# Crystals of three elements compared by density of states near the Fermi level and Fermi velocity

The table lists density of states near the Fermi level and Fermi velocity for 11 crystals of three elements, calculated with PBE+rVV10L in VASP. The geometries were taken from an earlier relaxation with PBE. The mean atomic mass is not a result of the calculations. It follows directly from the formula.

| crystal | structure | DOS within 0.2 eV of the Fermi level (states/eV per atom) | mean atomic mass (u) | mean Fermi velocity (×10⁵ m/s) |
|---|---|---|---|---|
| NiAuSn2 | P-3m1 | 0.464 | 123.27 | 7.208 |
| CaZrSb2 | R-3m | 0.253 | 93.71 | 5.898 |
| NiAgSn2 | P-3m1 | 0.442 | 101.00 | 7.581 |
| FePdPt | Imm2 | 0.717 | 119.12 | 4.107 |
| KInPd | half-Heusler | 0.534 | 86.78 | 4.940 |
| NiCuSn2 | P-3m1 | 0.405 | 89.91 | 8.397 |
| Zr2SN | P4/mmm | 0.544 | 57.13 | 7.823 |
| Ni2RuGe | Heusler | 1.321 | 72.77 | 1.683 |
| FeCoPt | Imm2 | 1.134 | 103.29 | 2.688 |
| TaMoN2 | P-3m1 | 0.401 | 76.23 | 6.029 |
| NiMoSi | half-Heusler | 0.916 | 60.91 | 2.021 |

No crystal here exceeds the density of states near the Fermi level of Ni2RuGe, which is 1.321 states/eV per atom, and none falls below that of CaZrSb2, which is 0.253 states/eV per atom. Crystals with a higher Fermi velocity mostly have a lower density of states near the Fermi level. Zr2SN and CaZrSb2 go against this. The Fermi velocity is 7.823 ×10⁵ m/s for Zr2SN and 5.898 ×10⁵ m/s for CaZrSb2, while the density of states near the Fermi level is 0.544 states/eV per atom for Zr2SN and 0.253 states/eV per atom for CaZrSb2, so Zr2SN has the higher density of states near the Fermi level despite its higher Fermi velocity. A mean density of states near the Fermi level of 0.437 states/eV per atom holds for the 3 crystals that contain tin, compared with 0.728 states/eV per atom for the others. Replacing one element by its heavier group neighbours, as in NiCuSn2 0.405 states/eV per atom, NiAgSn2 0.442 states/eV per atom, NiAuSn2 0.464 states/eV per atom, increases the density of states near the Fermi level each time.